This table gives calculated values, not measured ones: the lattice parameter a, lattice parameter b and density of 10 crystals of space group Imm2 that contain bromine, obtained with PBEsol in GPAW 26.7.0. Unlike the other columns, the mean atomic mass requires no calculation beyond the formula.

| crystal | a (Å) | b (Å) | density (g/cm³) | mean atomic mass (u) |
|---|---|---|---|---|
| CsRbGa2BrCl5 | 7.28 | 7.316 | 3.63 | 61 |
| K2OsBr2Cl4 | 7.02 | 9.739 | 3.97 | 63 |
| CsRbIn2BrCl5 | 7.60 | 7.745 | 3.57 | 71 |
| CsRbSiI5Br | 7.90 | 7.944 | 4.59 | 107 |
| CsRbPdBrCl5 | 7.15 | 7.217 | 3.79 | 65 |
| CsRbPdBr5F | 7.20 | 7.337 | 4.48 | 83 |
| CsRbPdBr5Cl | 7.28 | 7.332 | 4.51 | 84 |
| CsRbAl2BrCl5 | 7.25 | 7.319 | 3.12 | 53 |
| CsRbSnIBr5 | 7.69 | 7.760 | 4.44 | 96 |
| CsRbPdIBr5 | 7.56 | 7.648 | 4.76 | 95 |

Crystals with a higher mean atomic mass mostly have a larger lattice parameter a as well. Counter to this tendency, the lattice parameter a of CsRbPdBr5F (7.20 Å) is smaller than that of CsRbGa2BrCl5 (7.28 Å), even though the mean atomic mass of CsRbPdBr5F is higher (83 u vs 61 u). The lattice parameter a ranges from 7.02 Å for K2OsBr2Cl4 to 7.90 Å for CsRbSiI5Br.